Listed below are the longitudinal speed of sound and minimum optical phonon frequency of 15 crystals that contain silicon. None of the values is taken from experiment: each was calculated with PET-MAD-S 1.6, with UPET 0.3.1 used for the runs.

```
crystal              longitudinal speed of sound (km/s)  min. optical phonon at Γ (cm⁻¹)
WMoSi4 (Cmmm)                                      7.28                           196.17
TiSiC2 (R3m)                                       9.37                           196.11
NbWSiC (P3m1)                                      6.54                           165.99
ZrTiNb4Si12 (P2)                                   7.80                           153.15
Si3PbC4 (Pmm2)                                     7.97                           132.36
TiTaSi2Ge2 (C2)                                    6.03                           115.08
Li3Os4Si3 (C2/m)                                   4.89                            92.86
Si2Ge2SnC (Cm)                                     5.74                            86.92
Sr2Ca2SiGe (Pmn2_1)                                4.63                            76.13
Hf2SiGeO8 (C2/m)                                   7.46                            75.26
Ti2TaNbSi4 (Pmm2)                                  5.98                            65.11
ZnCu2SiSe3S (P1)                                   4.68                            56.72
CdSiAs2 (R3m)                                      4.28                            53.74
Si12GeSn (R3m)                                     7.06                            45.32
Si7Ge2Sn7 (P3m1)                                   4.58                            20.10
```

As a rule, though not without exceptions, the longitudinal speed of sound is higher for those crystals whose minimum optical phonon frequency is higher. If Li3Os4Si3 is compared with Si12GeSn, the tendency is seen to be reversed. The minimum optical phonon frequency of Li3Os4Si3 (92.86 cm⁻¹) is higher than that of Si12GeSn (45.32 cm⁻¹), whereas its longitudinal speed of sound (4.89 km/s) is lower than that of Si12GeSn (7.06 km/s). If WMoSi4 is compared with TiSiC2, the values of minimum optical phonon frequency, 196.17 cm⁻¹ and 196.11 cm⁻¹, are seen to be close, while those of longitudinal speed of sound, 7.28 km/s and 9.37 km/s, are not.

The calculations do not decide whether all the crystals can be made, and some of them have not been made at all.